Computed maximum atomic spin moment and degree of spin polarisation near the Fermi level of crystals of space group R3

Computed values of the maximum atomic spin moment and degree of spin polarisation near the Fermi level are given for 11 crystals of space group R3. We used PBEsol within GPAW. The crystal structures were relaxed beforehand with PBE.

| crystal | max. spin moment of an atom (μB) | degree of spin polarisation (%) |
|---|---|---|
| CoNi2TeO6 | 2.5 | 98.59 |
| MnFeBi2O6 | 3.6 | 100.00 |
| MnAl3O6 | 3.6 | 100.00 |
| Sc2AlRuO6 | 0.7 | 94.35 |
| Mn3FeSi4 | 0.8 | 42.69 |
| ScFe2RuO6 | 3.6 | 80.97 |
| TiAl3O6 | 0.8 | 100.00 |
| MnSnSe3 | 3.9 | 10.43 |
| Ti2AlRuO6 | 0.3 | 74.71 |
| NbMn2AlS6 | 3.7 | 76.07 |
| ScRuBi2O6 | 0.7 | 95.68 |

No systematic dependence of the maximum atomic spin moment on the degree of spin polarisation near the Fermi level appears in these data.